# Calculated work function and surface energy of films with (100) faces

The table below lists the work function and surface energy of 17 films with (100) faces, as calculated with PBE in GPAW 26.7.0.

| crystal | crystal structure | film | work function (eV) | surface energy (J/m²) |
|---|---|---|---|---|
| TaNbN2(100) | Amm2 | 4.4 Å | 4.11 | 3.02 |
| W3Si4Ge2(100) | Fmm2 | 4.6 Å | 4.71 | 1.90 |
| HfTiSi2(100) | Pmn2_1 | 7.4 Å | 3.76 | 1.86 |
| YInN2(100) | P4/nmm | 8.6 Å | 3.80 | 1.77 |
| FeCoN(100) | Pmn2_1 | 7.0 Å | 4.62 | 1.59 |
| TiSi(100) | Cmmm | 10.9 Å | 3.87 | 1.56 |
| TaNbC2(100) | C2/m | 9.0 Å | 3.49 | 1.53 |
| CoNi2Si6(100) | I4/mmm | 5.7 Å | 4.93 | 1.49 |
| ZnTeO4(100) | Pnma | 4.9 Å | 6.01 | 1.34 |
| ZrGa3(100) | I4/mmm | 4.0 Å | 3.88 | 1.29 |
| ScCu3(100) | I4/mmm | 3.9 Å | 3.38 | 1.29 |
| MgAl2(100) | Cmcm | 6.2 Å | 4.11 | 0.89 |
| Ag3Pd(100) | Pnnm | 5.0 Å | 4.52 | 0.86 |
| TiVO4(100) | Cmmm | 9.8 Å | 5.97 | 0.57 |
| SiGe2Pb(100) | Pmn2_1 | 6.3 Å | 4.16 | 0.55 |
| Sn(100) | I4_1/amd | 8.9 Å | 4.12 | 0.39 |
| InSb(100) | I-4m2 | 9.0 Å | 4.35 | 0.36 |

The largest work function in the table belongs to ZnTeO4(100), at 6.01 eV, and the smallest to ScCu3(100), at 3.38 eV. Knowing the work function of a crystal in this table tells us little about its surface energy. A similar work function does not mean a similar surface energy. For TaNbN2(100) the values are 4.11 eV and 3.02 J/m², for SiGe2Pb(100) they are 4.16 eV and 0.55 J/m².